Calculations with r2SCAN in VASP 6.6.1 gave the density of states near the Fermi level, density, mean nearest-neighbour distance and formation energy of 10 crystals that contain titanium. The table shows the results.

```
crystal      structure  DOS within 0.2 eV of the Fermi level (states/eV per atom)  density (g/cm³)  mean nearest-neighbour distance (Å)  formation energy (eV/atom)
HfTiN2             R3m                                                      0.353              7.9                                 2.03                      -1.675
BaHfTi2O6       P4/mmm                                                      0.474              7.1                                 2.07                      -3.006
Ti3Mo2N5        I4/mmm                                                      0.502              6.9                                 2.12                      -1.273
TiNbC             P3m1                                                      0.938              6.2                                 2.16                      -0.671
HfTiC             Cmmm                                                      0.535              9.0                                 2.18                      -0.771
Ti2NbMoC4         P2/m                                                      0.361              6.6                                 2.18                      -0.738
Ti3MoSi4          Pmmm                                                      0.545              5.1                                 2.57                      -0.417
TiNiSi2         P4/mmm                                                      0.458              5.4                                 2.58                      -0.479
TiCu            P4/nmm                                                      0.580              6.5                                 2.58                      -0.144
TiV2       cubic Laves                                                      2.714              5.6                                 2.65                       0.108
```

Crystals with a larger mean nearest-neighbour distance mostly have a higher formation energy as well. HfTiC and TiNbC go against this trend. HfTiC has the larger mean nearest-neighbour distance of the two, 2.18 Å against 2.16 Å. Yet its formation energy is lower: -0.771 eV/atom against -0.671 eV/atom. In this table, the mean nearest-neighbour distance of TiV2 is the largest, at 2.65 Å. That of HfTiN2 is the smallest, at 2.03 Å.